**Volume per atom and density of crystals of space group I4/m: calculated values**

Listed below are 11 crystals of space group I4/m together with their volume per atom and density. These quantities were computed with PBE, and the calculations were run in VASP. Of the quantities listed, the mean atomic mass alone is taken from the formula and not from the calculations.

```
crystal  volume per atom (Å³)  mean atomic mass (u)  density (g/cm³)
SiSn4                   26.24                100.58              6.4
ScAl4                   17.67                 30.58              2.9
AlRu4                   13.92                 86.25             10.3
TaGe4                   17.24                 94.29              9.1
ZnC4                     9.90                 22.68              3.8
KRu4                    16.68                 88.68              8.8
Ta4Ge                   17.86                159.29             14.8
Si4C                    12.44                 24.87              3.3
In4Ru                   21.15                112.07              8.8
TiO2                    12.15                 26.62              3.6
TaBr5                   41.55                 96.75              3.9
```

In general, the volume per atom tends to be larger where the mean atomic mass is higher. A counterexample is provided by Ta4Ge and TaBr5. With a mean atomic mass of 159.29 u, Ta4Ge exceeds the 96.75 u of TaBr5 in this respect, yet its volume per atom is smaller: 17.86 Å³, as opposed to 41.55 Å³ for TaBr5. Taken as a group, the 3 crystals that contain tantalum reach a mean volume per atom of 25.55 Å³. The mean for the rest of the table is 16.27 Å³.